This page collects calculated elastic constant C12, elastic constant C44 and Young's modulus for 15 crystals of two elements. The calculations were carried out in CP2K at the rev-vdW-DF2 level.

| crystal | structure | C12 (GPa) | C44 (GPa) | Young's modulus (GPa) |
|---|---|---|---|---|
| TaSe2 | CdI2 type | 26 | 14.6 | 70.45 |
| NbS2 | CdI2 type | 34 | 18.8 | 85.99 |
| B2Te5 | I4/m | 0 | 23.5 | 59.11 |
| NaF | rock salt | 12 | 25.7 | 77.19 |
| BaAl2 | cubic Laves | 23 | 30.9 | 73.65 |
| LaZn | CsCl type | 37 | 33.6 | 66.38 |
| CaAl2 | cubic Laves | 26 | 41.0 | 97.00 |
| LuAl3 | Cu3Au type | 38 | 65.2 | 153.04 |
| SnC3 | P-4m2 | 47 | 69.7 | 258.48 |
| ZrZn | CsCl type | 94 | 71.1 | 122.80 |
| HfRu | CsCl type | 110 | 81.7 | 261.86 |
| AlRu | CsCl type | 146 | 122.9 | 271.09 |
| GaN | rock salt | 149 | 201.4 | 350.51 |
| GeC3 | P-4m2 | 32 | 252.1 | 521.38 |
| BN | zinc blende | 168 | 441.1 | 848.97 |

When the crystals are compared by Young's modulus, those with the higher values are mostly found to have a higher elastic constant C44 too. NbS2 and LaZn go against this. Although the Young's modulus of NbS2 (85.99 GPa) is higher than that of LaZn (66.38 GPa), a lower elastic constant C44 is obtained for NbS2: 18.8 GPa against 33.6 GPa. The highest elastic constant C44 in the table is found for BN (441.1 GPa), the lowest for TaSe2 (14.6 GPa).